Computed maximum gap near the Fermi level and substitution energy of selected magnesium-doped crystals

Calculations with PBEsol in Quantum ESPRESSO 7.5 supplied the maximum gap near the Fermi level and substitution energy shown below for 20 magnesium-doped crystals.

| crystal | crystal structure | defect | max. gap near the Fermi level (eV) | substitution energy (eV) |
|---|---|---|---|---|
| CsCdF3 | cubic perovskite | Mg-doped, cell of 35 atoms | 3.5 | -3.958 |
| Cu2O | Pn-3m | Mg-doped, cell of 24 atoms | 0.6 | -1.489 |
| Zn3CdSeS3 | P3m1 | Mg-doped, +3% biaxial strain in the (0001) plane, cell of 32 atoms | 1.3 | -1.364 |
| K2SnAs2S6 | P-3 | Mg-doped, cell of 33 atoms | 1.2 | -0.922 |
| Y2ScInN4 | I-4m2 | Mg-doped, cell of 32 atoms | 0.7 | -0.796 |
| AlGa2In2P5 | R3m | Mg-doped, cell of 30 atoms | 0.8 | 0.140 |
| GaIn2P3 | P3m1 | Mg-doped, cell of 24 atoms | 0.6 | 0.170 |
| LiTaO3 | R3c | Mg-doped, cell of 40 atoms | 3.6 | 0.345 |
| Al5GaSb6 | Pm | Mg-doped, cell of 24 atoms | 0.6 | 0.365 |
| GaHO2 | Pmn2_1 | Mg-doped, cell of 32 atoms | 3.5 | 0.577 |
| Al2GaInN4 | Pm | Mg-doped, cell of 32 atoms | 1.8 | 1.210 |
| AlP | wurtzite | Mg-doped, cell of 36 atoms | 1.8 | 1.236 |
| GaN | Cmc2_1 | Mg-doped, −1.2% biaxial strain in the (11-20) plane, cell of 32 atoms | 2.0 | 1.240 |
| LiZnP | half-Heusler | Mg-doped, cell of 48 atoms | 1.2 | 1.777 |
| AlFeBi2O6 | R3 | Mg-doped, cell of 40 atoms | 0.3 | 1.814 |
| AlN | P6_3/mmc | Mg-doped, cell of 32 atoms | 3.3 | 2.576 |
| LiCl | rock salt | Mg-doped, cell of 32 atoms | 5.3 | 3.175 |
| SrTiO3 | cubic perovskite | Mg-doped, cell of 35 atoms | 1.9 | 3.326 |
| Sc3GaInN5 | Cm | Mg-doped, cell of 30 atoms | 1.2 | 3.360 |
| Sc5InN6 | P2/m | Mg-doped, cell of 24 atoms | 0.8 | 3.367 |

No crystal in the table exceeds the maximum gap near the Fermi level of Mg-doped LiCl, which is 5.3 eV, and none falls below that of Mg-doped AlFeBi2O6, which is 0.3 eV. Sorting the crystals by maximum gap near the Fermi level leaves the substitution energy without any clear pattern. Only neutral defects are treated, and the energies refer to atoms exchanged with the pure elements.